Lattice parameter a, formation energy and minimum direct gap for a set of crystals of space group P3m1 that contain tellurium

The following table covers 11 crystals of space group P3m1 that contain tellurium. The lattice parameter a, formation energy and minimum direct gap given there were calculated in Quantum ESPRESSO 7.5 with rev-vdW-DF2. The mean atomic mass in the table is not a result of the calculations. It follows directly from the formula.

| crystal | a (Å) | formation energy (eV/atom) | minimum direct gap (eV) | mean atomic mass (u) |
|---|---|---|---|---|
| WMoTe2S2 | 3.3547 | -0.48 | 1.3 | 99.9 |
| Mo2TeS3 | 3.2617 | -0.79 | 0.9 | 69.3 |
| Mo2TeSe2S | 3.3276 | -0.62 | 0.7 | 84.9 |
| YInGe2Te5 | 4.2754 | -0.49 | 0.7 | 109.7 |
| ScGe2BiTe5 | 4.2405 | -0.44 | 0.6 | 115.2 |
| InGe2BiTe5 | 4.2956 | -0.17 | 0.6 | 123.0 |
| YGe2SbTe5 | 4.2767 | -0.47 | 0.5 | 110.4 |
| Ge2BiAsTe5 | 4.2400 | -0.10 | 0.4 | 118.6 |
| Ga4TeSe3 | 3.8702 | -0.48 | 0.3 | 80.4 |
| GeBi2Sb2Te7 | 4.3460 | -0.16 | 0.3 | 135.6 |
| Ga2TeSe | 3.9617 | -0.42 | 0.2 | 86.5 |

The mean atomic mass and the lattice parameter a tend to rise together: crystals with a higher mean atomic mass mostly show a larger lattice parameter a. This does not hold for Ge2BiAsTe5 and YInGe2Te5. The mean atomic mass of Ge2BiAsTe5 is higher, at 118.6 u against 109.7 u, but its lattice parameter a is smaller, at 4.2400 Å against 4.2754 Å. The lattice parameter a is largest for GeBi2Sb2Te7 and smallest for Mo2TeS3, at 4.3460 Å and 3.2617 Å.